Films with (0001) faces: computed mean nearest-neighbour distance and surface energy

The mean nearest-neighbour distance and surface energy of 8 films with (0001) faces, calculated at the CHGNet 0.3.0 level with the chgnet package, are listed in the table.

| crystal | crystal structure | film | mean nearest-neighbour distance (Å) | surface energy (J/m²) |
|---|---|---|---|---|
| Tl(0001) | hcp | 11.1 Å | 3.448 | 0.180 |
| Cu(0001) | P6_3/mmc | 14.5 Å | 2.538 | 0.847 |
| VSi2(0001) | P6_422 | 12.6 Å | 2.480 | 0.829 |
| CrSi2(0001) | P6_222 | 10.5 Å | 2.430 | 0.544 |
| Fe3Co2(0001) | R-3m | 8.2 Å | 2.374 | 1.583 |
| Y2O3(0001) | P-3m1 | 11.6 Å | 2.293 | 0.640 |
| Fe2O3(0001) | R-3c | 8.8 Å | 1.940 | 0.764 |
| Ti2O3(0001) | R-3c | 6.9 Å | 1.923 | 0.760 |

The mean nearest-neighbour distances range from 1.923 Å for Ti2O3(0001) to 3.448 Å for Tl(0001). No clear relation between surface energy and mean nearest-neighbour distance is apparent in this set.